Crystals that contain manganese and their formation energy, density and volume per atom

Below are 12 crystals that contain manganese. We calculated their formation energy, density and volume per atom with PBE, using Quantum ESPRESSO 7.5. The column with mean atomic mass is not a result of the calculations. It follows directly from the formula.

| crystal | structure | formation energy (eV/atom) | density (g/cm³) | volume per atom (Å³) | mean atomic mass (u) |
|---|---|---|---|---|---|
| NaLiMn2S4 | Pm | −0.670 | 2.53 | 22.005 | 33.51 |
| LiMnPO4 | I-4 | −2.120 | 2.88 | 12.916 | 22.41 |
| NaMnF3 | cubic perovskite | −2.433 | 3.04 | 14.731 | 26.98 |
| HfMnF6 | Fm-3m | −3.306 | 4.06 | 17.747 | 43.43 |
| ScMn2CuS4 | P4/mmm | −0.537 | 4.47 | 16.084 | 43.33 |
| MnGeO4 | Cmmm | −1.632 | 5.49 | 9.651 | 31.93 |
| Mn2AlGa2 | Cmmm | −0.060 | 6.41 | 14.310 | 55.26 |
| CsMn2Bi2 | I4/mmm | 0.087 | 6.52 | 33.658 | 132.15 |
| Mn6SiGe | P4/mmm | −0.130 | 7.56 | 11.822 | 53.79 |
| Mn6GeSnC2 | P4/mmm | −0.079 | 7.99 | 11.326 | 54.50 |
| Mn2FeSnC | P4/mmm | −0.017 | 8.39 | 11.730 | 59.29 |
| Mn2PbSb | P-6m2 | 0.178 | 8.53 | 21.356 | 109.71 |

The density spans from 2.53 g/cm³ for NaLiMn2S4 to 8.53 g/cm³ for Mn2PbSb. As a rule, a higher mean atomic mass comes with a higher density. There may be exceptions. Not all crystals follow it. NaLiMn2S4 has a higher mean atomic mass than NaMnF3, 33.51 u versus 26.98 u. Its density, however, is lower: 2.53 g/cm³ versus 3.04 g/cm³. The volume per atom is 22.005 Å³ for NaLiMn2S4 and 14.731 Å³ for NaMnF3. This explains why NaLiMn2S4 is less dense, even with heavier atoms. Density is mass per atom divided by volume per atom. Compare HfMnF6 with MnGeO4 as well. The mean atomic mass is 43.43 u for HfMnF6 and 31.93 u for MnGeO4. So HfMnF6 has the higher mean atomic mass. But the density of HfMnF6 (4.06 g/cm³) is lower than that of MnGeO4 (5.49 g/cm³). This is a further exception. HfMnF6 has the heavier atoms, but it is the less dense crystal. The reason is the space per atom. It is 17.747 Å³ for HfMnF6 and 9.651 Å³ for MnGeO4. Density is mean atomic mass over volume per atom.